Table of formation energy and maximum atomic spin moment: crystals of space group P4_2/mnm that contain oxygen

Calculated values of formation energy and maximum atomic spin moment are given below for 9 crystals of space group P4_2/mnm that contain oxygen. All calculations used PBE+U and were run in VASP.

| crystal | formation energy (eV/atom) | max. spin moment of an atom (μB) |
|---|---|---|
| Ta2MnO6 | -3.099 | 4.6 |
| NaMnTl2O3 | -1.318 | 3.8 |
| NaFeAg2O3 | -0.975 | 3.1 |
| LiCrAg2O3 | -1.148 | 2.9 |
| KNa2CrO3 | -1.676 | 2.9 |
| Cr2SbO6 | -2.082 | 2.7 |
| Cs6Co2O5 | -1.346 | 2.5 |
| CoAg3O3 | -0.560 | 1.9 |
| VIr2O6 | -1.666 | 1.3 |

No clear trend links maximum atomic spin moment with formation energy across these crystals.